I ran PBEsol calculations in VASP 6.6.1 for 12 crystals of three elements, and the table below gives the formation energy and minimum direct gap that came out of them.

```json
[
  {"crystal": "Hf3SnO8 (P-4m2)", "formation energy (eV/atom)": -3.1374, "minimum direct gap (eV)": 2.6},
  {"crystal": "Cd4TeSe3 (Pmm2)", "formation energy (eV/atom)": -0.5057, "minimum direct gap (eV)": 0.3},
  {"crystal": "ZrSiO4 (Pmmm)", "formation energy (eV/atom)": -2.8523, "minimum direct gap (eV)": 1.4},
  {"crystal": "CsRbH2 (P4/mmm)", "formation energy (eV/atom)": -0.1603, "minimum direct gap (eV)": 2.7},
  {"crystal": "KMoS2 (P-1)", "formation energy (eV/atom)": -0.9462, "minimum direct gap (eV)": 0.9},
  {"crystal": "Zr3HfSe8 (P1)", "formation energy (eV/atom)": -1.2622, "minimum direct gap (eV)": 0.6},
  {"crystal": "TaNbSe5 (P2/m)", "formation energy (eV/atom)": -0.3651, "minimum direct gap (eV)": 0.3},
  {"crystal": "Sr3TeO2 (P-3m1)", "formation energy (eV/atom)": -2.2395, "minimum direct gap (eV)": 0.4},
  {"crystal": "CaGeN2 (R-3m)", "formation energy (eV/atom)": -0.2688, "minimum direct gap (eV)": 1.7},
  {"crystal": "TiSi3O8 (P2/m)", "formation energy (eV/atom)": -2.8677, "minimum direct gap (eV)": 1.2},
  {"crystal": "GaAl3N4 (R-3m)", "formation energy (eV/atom)": -1.0929, "minimum direct gap (eV)": 3.8},
  {"crystal": "LiSe2C (P2_1/c)", "formation energy (eV/atom)": -0.0834, "minimum direct gap (eV)": 0.8}
]
```

No crystal in the table has a formation energy above that of LiSe2C, which is −0.0834 eV/atom, or below that of Hf3SnO8, which is −3.1374 eV/atom. In this set of crystals, knowing the minimum direct gap tells you little about the formation energy. Among the crystals that contain oxygen, of which there are 4, the mean formation energy comes to −2.7742 eV/atom. The other crystals have a mean of −0.5856 eV/atom.